Here we compare volumes per atom for 14 crystals of space group P4/mmm that contain oxygen. The values come from calculations with PET-OMat-S, run in UPET. The calculations do not give the mean atomic mass. It follows directly from the formula.

| crystal | mean atomic mass (u) | volume per atom (Å³) |
|---|---|---|
| Cd2SO | 68.2 | 17.430 |
| FeNiO2 | 36.6 | 10.040 |
| TaAlSn2O6 | 54.1 | 12.330 |
| LiLaRu2O6 | 44.4 | 12.119 |
| La2ScFeO6 | 47.5 | 12.900 |
| SrCoSO2 | 42.1 | 15.074 |
| SrCaHf2O6 | 58.1 | 13.980 |
| Ba2HfVO6 | 60.0 | 13.831 |
| Ba2ZrTiO6 | 51.0 | 14.141 |
| SrCoO2 | 44.6 | 13.926 |
| MnHgPb2O4 | 91.7 | 18.567 |
| TiCdSeO2 | 54.2 | 16.195 |
| K2OsMoO6 | 46.0 | 12.278 |
| SrNiCO2 | 38.1 | 12.331 |

At the top of the range is MnHgPb2O4, with the largest volume per atom: 18.567 Å³. At the bottom is FeNiO2, with 10.040 Å³. Crystals with a larger volume per atom mostly have a higher mean atomic mass as well. The trend is not strict. SrCoSO2 goes against this. Its volume per atom is larger than that of TaAlSn2O6, 15.074 Å³ against 12.330 Å³. Yet its mean atomic mass is lower: 42.1 u against 54.1 u.

Calculations of this kind do not show whether all of these crystals can be made. Some exist only on paper.